For 13 crystals that contain selenium, the band gap and effective hole mass were calculated with PBEsol. The calculations were done in VASP. The table shows the results. Band gaps calculated with PBEsol are usually smaller than measured ones. The calculations say nothing about whether a crystal can be made. Some of the crystals in this list are only on paper.

| crystal | structure | band gap (eV) | hole mass (mₑ) |
|---|---|---|---|
| AlCuSe2 | I-42d | 0.95 | 0.310 |
| Cd4TeSe3 | P-43m | 0.41 | 0.118 |
| Ba3Te2Se | P-6m2 | 1.66 | 0.404 |
| Li2Se | antifluorite | 2.81 | 0.558 |
| ZnHgSiSe4 | I-4 | 1.02 | 0.560 |
| Mg2Zn2CdSe5 | R3m | 1.02 | 0.363 |
| Cd4Te3Se | P-43m | 0.50 | 0.125 |
| HgPb2Te2Se | P3m1 | 0.55 | 0.175 |
| Al3GaAg4Te4Se4 | C2 | 0.73 | 0.216 |
| Cd6SeS5 | P-4m2 | 0.86 | 0.258 |
| GaCuSeS | P-4 | 0.52 | 0.250 |
| Mg5Te4Se | I-4 | 2.28 | 0.439 |
| Sr2SeSO2 | Cc | 1.12 | 1.337 |

The effective hole mass ranges from 0.118 mₑ for Cd4TeSe3 to 1.337 mₑ for Sr2SeSO2. The columns for effective hole mass and band gap show a trend. The band gap mostly increases as the effective hole mass increases. One exception can be seen when ZnHgSiSe4 is compared with Ba3Te2Se. ZnHgSiSe4 has the larger effective hole mass, 0.560 mₑ against 0.404 mₑ. But its band gap is smaller, 1.02 eV against 1.66 eV. Likewise, Sr2SeSO2 and Li2Se go against the tendency. The effective hole mass is larger for Sr2SeSO2 (1.337 mₑ) than for Li2Se (0.558 mₑ). The band gap of Sr2SeSO2 (1.12 eV) is nevertheless smaller than that of Li2Se (2.81 eV). In effective hole mass, Li2Se and ZnHgSiSe4 are very close, at 0.558 mₑ and 0.560 mₑ. In band gap, they are far apart, at 2.81 eV and 1.02 eV. I split the table into two groups. The 3 crystals that contain sulfur have a mean effective hole mass of 0.615 mₑ. For the rest, the mean is 0.327 mₑ.